**Crystals that contain silver and their mean nearest-neighbour distance, density and formation energy**

We have now calculated the mean nearest-neighbour distance, density and formation energy for 15 crystals that contain silver, using HSE06 in VASP, and the results are collected in the table.

```
crystal,mean nearest-neighbour distance (Å),density (g/cm³),formation energy (eV/atom)
Ag3P (ReO3 type),2.4061,5.283,0.109
AgSbS2 (Pnma),2.4891,5.090,-0.222
AgHgSI (Pmma),2.5852,6.365,-0.351
NbAg3Te3Se (Ima2),2.6228,5.493,-0.414
AgInTe2 (I-42d),2.8103,5.803,-0.418
MgAg2SnTe4 (Aem2),2.7742,5.345,-0.430
InAgTeSe (I2_12_12_1),2.6872,5.722,-0.476
Ag2HgSiTeSe2O (Cm),2.2099,6.072,-0.515
GaInAg2S4 (I-42m),2.3877,4.740,-0.569
Li2AgPSe4 (I-42m),2.3511,4.169,-0.658
ScAg2AsS4 (P2/m),2.6182,5.010,-0.697
ZnAgSbO4 (I-4),1.9667,5.018,-1.045
Ag4WMoO8 (F-43m),1.9853,6.688,-1.242
LaAlAg2O4 (C2/m),2.0234,6.161,-1.987
Sc4CuAg3O8 (R-3m),2.0366,5.274,-2.458
```

As a rough rule here, the higher the formation energy, the larger the mean nearest-neighbour distance. Compare Ag3P with MgAg2SnTe4. The formation energy is higher for Ag3P (0.109 eV/atom against -0.430 eV/atom), but the mean nearest-neighbour distance of Ag3P is smaller (2.4061 Å against 2.7742 Å). The mean nearest-neighbour distance is largest for AgInTe2 and smallest for ZnAgSbO4, with values of 2.8103 Å and 1.9667 Å.